Crystals that contain tungsten: mean nearest-neighbour distances

I ran 13 crystals that contain tungsten through VASP 6.6.1 at the r2SCAN level. The table gives their mean nearest-neighbour distances. The mean atomic mass is not a result of the runs. It comes from the formula.

| crystal | mean nearest-neighbour distance (Å) | mean atomic mass (u) |
|---|---|---|
| Ta3Nb3W2 (Pmmm) | 2.82 | 149 |
| AlW3 (Immm) | 2.68 | 145 |
| Nb2PtIrW2Mo2 (P1) | 2.57 | 142 |
| TaW2C (R-3m) | 2.32 | 140 |
| W6C5 (C2/m) | 2.15 | 106 |
| TaWCN (Pmm2) | 2.21 | 98 |
| WMoN2 (P-6) | 2.03 | 77 |
| WMo2N3 (Cmc2_1) | 2.17 | 70 |
| ZnWN2 (P6_3/mmc) | 2.14 | 69 |
| Ti2WMoCN (Imm2) | 2.05 | 67 |
| W2S3O3 (Fmmm) | 2.07 | 64 |
| WMoO4 (Cmmm) | 1.97 | 57 |
| CaWO4 (I4_1/a) | 1.91 | 48 |

If you sort by mean atomic mass, the mean nearest-neighbour distance mostly rises along with it. A higher mean atomic mass tends to mean a larger mean nearest-neighbour distance. ZnWN2 and WMoN2 are a counterexample. With 77 u against 69 u, WMoN2 has the higher mean atomic mass. But its mean nearest-neighbour distance is smaller: 2.03 Å, against 2.14 Å for ZnWN2. CaWO4 has the smallest mean nearest-neighbour distance here, 1.91 Å. At the other end is Ta3Nb3W2, with 2.82 Å.